# Computed densities of states near the Fermi level of selected crystals of space group P-3m1 that contain selenium

Using SCAN in VASP 6.6.1, I worked out the densities of states near the Fermi level for 12 crystals of space group P-3m1 that contain selenium, and these calculated values make up the table below. Before these calculations, the structures were relaxed using a different method, PBE+D3(BJ). It should be said that the mean atomic mass is taken from the formula and is not an output of the calculations.

| crystal | mean atomic mass (u) | DOS within 0.2 eV of the Fermi level (states/eV per atom) |
|---|---|---|
| ZrPt2Se6 | 106 | 0.13 |
| TaSnSe4 | 103 | 0.33 |
| TiPt2Se6 | 101 | 0.23 |
| ReSeS | 99 | 0.59 |
| TaPt2Se2S4 | 95 | 0.30 |
| PtSnSe2S2 | 89 | 0.07 |
| TiSnSe4 | 80 | 0.12 |
| TaSn2Se2S4 | 78 | 0.24 |
| NbSeS | 68 | 0.85 |
| LiTi3Se6 | 62 | 0.39 |
| GeSeS | 61 | 0.16 |
| TiSeS | 53 | 0.22 |

No clear trend links the mean atomic mass to the density of states near the Fermi level in this set of results.